The table below gives the elastic constant C13, Debye temperature and mean nearest-neighbour distance for 6 crystals that contain zirconium, all of them calculated with WC in SIESTA 5.4.2.

| crystal | structure | C13 (GPa) | elastic Debye temperature (K) | mean nearest-neighbour distance (Å) |
|---|---|---|---|---|
| Li2ZrF6 | P-31m | 43 | 482 | 2.0246 |
| Zr2N2O | I4/mmm | 129 | 377 | 2.0386 |
| MgZrN2 | R-3m | 67 | 738 | 2.2373 |
| Sr2ZrPbO6 | P4/mmm | 67 | 469 | 2.2478 |
| Ba2ZrPbO6 | P4/mmm | 69 | 450 | 2.2719 |
| ZrAs | P6_3/mmc | 102 | 394 | 2.6880 |

I find the highest elastic constant C13 for Zr2N2O (129 GPa) and the lowest elastic constant C13 for Li2ZrF6 (43 GPa). The Debye temperature and the elastic constant C13 broadly run against each other in this table. A higher Debye temperature usually comes with a lower elastic constant C13. I find a departure from this tendency in MgZrN2 and Li2ZrF6. The Debye temperature is 738 K for MgZrN2 and 482 K for Li2ZrF6, so it is higher for MgZrN2, yet the elastic constant C13 of MgZrN2, 67 GPa, is higher than the 43 GPa of Li2ZrF6.